Below are band gap, surface energy and mean nearest-neighbour distance of 7 films with (110) faces that contain sulfur. We calculated them with Quantum ESPRESSO at the PBEsol level.

| crystal | crystal structure | film | band gap (eV) | surface energy (J/m²) | mean nearest-neighbour distance (Å) |
|---|---|---|---|---|---|
| Ba2MgSO6(110) | Fm-3m | 11.0 Å | 1.24 | 1.04 | 1.9438 |
| Zn3SO2(110) | Cmc2_1 | 10.2 Å | 1.74 | 0.67 | 1.9973 |
| TiS2(110) | I-42d | 9.5 Å | 1.18 | 0.00 | 2.2362 |
| NiCuSe2S2(110) | P2/m | 8.7 Å | 0.00 | 0.30 | 2.2659 |
| PtSnS4(110) | Imma | 7.6 Å | 0.51 | 0.60 | 2.3613 |
| MgS(110) | rock salt | 9.2 Å | 1.43 | 1.05 | 2.5088 |
| MgHgS2(110) | P4/mmm | 10.7 Å | 0.00 | 0.34 | 2.6123 |

A larger band gap mostly goes with a higher surface energy here. TiS2(110) breaks the pattern when set beside MgHgS2(110). Its band gap is larger (1.18 eV against 0.00 eV). Its surface energy, however, is lower (0.00 J/m² against 0.34 J/m²).